**Films that contain silicon: surface energy and mean nearest-neighbour distance**

Here we list surface energy and mean nearest-neighbour distance for 18 films that contain silicon. The calculations used SevenNet-0 and were run in SevenNet.

```
crystal         crystal structure    film  surface energy (J/m²)  mean nearest-neighbour distance (Å)
BeSiN2(110)                 I-42d  10.1 Å                    2.2                                 1.72
VFeCoSi(110)                F-43m   4.0 Å                    2.1                                 2.33
ZrCo2Si2(100)              I4/mmm   7.4 Å                    2.1                                 2.37
Fe2Si(10-10)                P-3m1  13.6 Å                    1.7                                 2.34
NiSi(100)                    Pnma   7.7 Å                    1.7                                 2.31
CrMoSi2(001)                 P2_1   9.4 Å                    1.7                                 2.47
Al4SiO8(001)                 C2/m  14.8 Å                    1.6                                 1.78
TiNbSi4(010)               P2_1/m   7.1 Å                    1.4                                 2.46
Pd2SiGe(010)               Pmc2_1   6.2 Å                    1.2                                 2.40
PdIrSi2(100)               Pmn2_1   5.3 Å                    1.0                                 2.36
NiPdSi2(100)               Pmn2_1   3.4 Å                    1.0                                 2.27
SiGeO4(010)                  Cmmm  12.4 Å                    0.9                                 1.81
Sc2Si2O7(110)                C2/m  15.4 Å                    0.9                                 1.72
MoSiGe(001)                  Cmcm   9.3 Å                    0.8                                 2.53
LaAu2Si2(100)              I4/mmm   6.6 Å                    0.7                                 2.63
Zr2SiSnO8(100)              I-4m2   3.4 Å                    0.7                                 1.86
SnSiO4(010)              P2_12_12   9.8 Å                    0.7                                 1.77
RuSi(110)               CsCl type  12.4 Å                    0.7                                 2.47
```

Knowing the surface energy of a crystal here does not help predict its mean nearest-neighbour distance.